Crystals of three elements compared by minimum direct gaps

Using PySCF 2.15.1 and the PBE0 method, we computed the minimum direct gaps for 11 crystals of three elements, and the table gathers them in one place. The crystal structures used here had been relaxed beforehand with a different method, r2SCAN. Only the mean atomic mass does not come from the calculations, since it is determined by the formula.

```
crystal         structure  minimum direct gap (eV)  mean atomic mass (u)
Ga3AlN4              P3m1                      4.3                 36.52
CsCdCl3  cubic perovskite                      4.1                 70.33
ScInN2             Pmc2_1                      3.9                 46.95
KAgBr2              P-3m1                      3.9                 76.69
ScAgS2               P3m1                      3.6                 54.24
CsScI4               Cmmm                      3.3                114.24
GaInN2             Pmc2_1                      2.1                 53.14
KGeI3    cubic perovskite                      1.3                 98.49
KSnI3    cubic perovskite                      1.2                107.70
In3As2P             I-4m2                      1.0                 87.55
Ba3AsN              Pm-3m                      0.9                100.18
```

The largest minimum direct gap belongs to Ga3AlN4 (4.3 eV), while Ba3AsN has the smallest (0.9 eV). On the whole, the mean atomic mass and the minimum direct gap move in opposite directions: where the mean atomic mass is higher, the minimum direct gap is usually smaller. The tendency does not hold everywhere. Compared with In3As2P, CsScI4 has a higher mean atomic mass (114.24 u against 87.55 u) but a larger minimum direct gap (3.3 eV against 1.0 eV). Likewise, when KAgBr2 is compared with GaInN2, the mean atomic mass is higher for KAgBr2 (76.69 u, against 53.14 u for GaInN2), but the minimum direct gap of KAgBr2 is larger than that of GaInN2, with 3.9 eV against 2.1 eV. On average, the minimum direct gap is 3.6 eV for the 3 crystals that contain scandium and 2.4 eV for the remaining ones.